The table below lists work function, net spin moment per atom and density of states near the Fermi level for 13 films that contain palladium. All values were calculated with PBE in Quantum ESPRESSO.

| crystal | crystal structure | film | work function (eV) | net moment per atom (μB) | DOS within 0.2 eV of the Fermi level (states/eV per atom) |
|---|---|---|---|---|---|
| FeCoPd(100) | I4mm | 4.3 Å | 4.306 | 1.786 | 0.936 |
| Fe3CoPd(0001) | – | 8 Å, Pd at the surface | 4.398 | 2.086 | 0.957 |
| MnFeNiPd(100) | Ama2 | 4.3 Å | 4.514 | 2.128 | 0.995 |
| Co6Pd(100) | C2/m | 8.4 Å | 4.650 | 1.581 | 1.069 |
| Co2Pd(10-10) | CdI2 type | 9.1 Å | 4.657 | 1.332 | 1.036 |
| CoPd(001) | Fd-3m | 5.6 Å | 4.768 | 1.156 | 1.429 |
| NiAg2Pd(110) | Pmmm | 6.9 Å | 4.817 | 0.180 | 1.081 |
| Ni2Pd(10-10) | CdI2 type | 9.1 Å | 4.823 | 0.581 | 1.668 |
| CoNi3Pd2(010) | Amm2 | 7.5 Å | 4.863 | 0.830 | 1.479 |
| Co5Pd2(0001) | – | 14 Å, Pd at the surface | 4.960 | 1.283 | 1.052 |
| FePd3(100) | Pmmn | 4.4 Å | 4.968 | 1.070 | 0.970 |
| FeCo2Ni2Pd(001) | – | 12 Å, Pd at the surface | 4.993 | 1.329 | 1.065 |
| NiPd(100) | C2/m | 4.3 Å | 5.077 | 0.592 | 1.758 |

The net spin moment per atom ranges from 0.180 μB for NiAg2Pd(110) to 2.128 μB for MnFeNiPd(100). Sorting by net spin moment per atom roughly reverses the order by density of states near the Fermi level. A larger net spin moment per atom mostly means a lower density of states near the Fermi level. Co6Pd(100) and FePd3(100) do not fit. With 1.581 μB against 1.070 μB, Co6Pd(100) has the larger net spin moment per atom. Its density of states near the Fermi level, 1.069 states/eV per atom, is nonetheless higher than that of FePd3(100), 0.970 states/eV per atom. For crystals that contain iron (5 of them), the average net spin moment per atom is 1.680 μB. For the others it is 0.942 μB.